Table of outward shift of the neighbours and maximum shift of a host atom for point defects in crystals that contain phosphorus

PET-MAD-S 1.6 calculations in UPET supply the outward shift of the neighbours and maximum shift of a host atom for the 13 point defects in crystals that contain phosphorus of this table.

| crystal | crystal structure | defect | mean outward shift of neighbours (Å) | max. shift of a host atom (Å) |
|---|---|---|---|---|
| ZnPt5P | P4/mmm | Zn-on-P antisite, cell of 28 atoms | 0.061 | 0.06 |
| LiFeP | P4/nmm | Li-on-Fe antisite, cell of 24 atoms | 0.104 | 0.10 |
| In2AsP | I-42d | In-on-As antisite, cell of 32 atoms | 0.121 | 0.13 |
| In6SbAs4P | Pm | In-on-As antisite (site 1 of 4), cell of 24 atoms | 0.113 | 0.17 |
| InP | rock salt | In-on-P antisite, cell of 32 atoms | 0.169 | 0.17 |
| In3AsP2 | P-3m1 | P vacancy, cell of 23 atoms | 0.157 | 0.17 |
| Ca2Cu6P5 | I4/mmm | P vacancy (site 3 of 3), cell of 25 atoms | 0.035 | 0.20 |
| ScRuP | P-62m | P-on-Ru antisite, cell of 27 atoms | 0.014 | 0.32 |
| Al2PN | P3m1 | N-on-P antisite, cell of 72 atoms | -0.289 | 0.35 |
| SnP3 | R-3m | P vacancy, cell of 31 atoms | -0.064 | 0.36 |
| TiOsP | P-62m | P vacancy (next to 3 Os and 6 Ti), cell of 26 atoms | -0.067 | 0.43 |
| AlGa4Sb4P | Cm | Sb vacancy (site 3 of 4), cell of 29 atoms | -0.053 | 0.74 |
| B2PN | R3m | N vacancy, cell of 27 atoms | -0.396 | 1.72 |

In most cases, a crystal with a larger maximum shift of a host atom has a smaller outward shift of the neighbours. The In-on-P antisite in InP has a larger maximum shift of a host atom than the Zn-on-P antisite in ZnPt5P (0.17 Å against 0.06 Å). Its outward shift of the neighbours, at 0.169 Å, is nevertheless larger than the 0.061 Å of the Zn-on-P antisite in ZnPt5P. The In-on-P antisite in InP has the largest outward shift of the neighbours in the table (0.169 Å). The smallest belongs to the N vacancy in B2PN (-0.396 Å).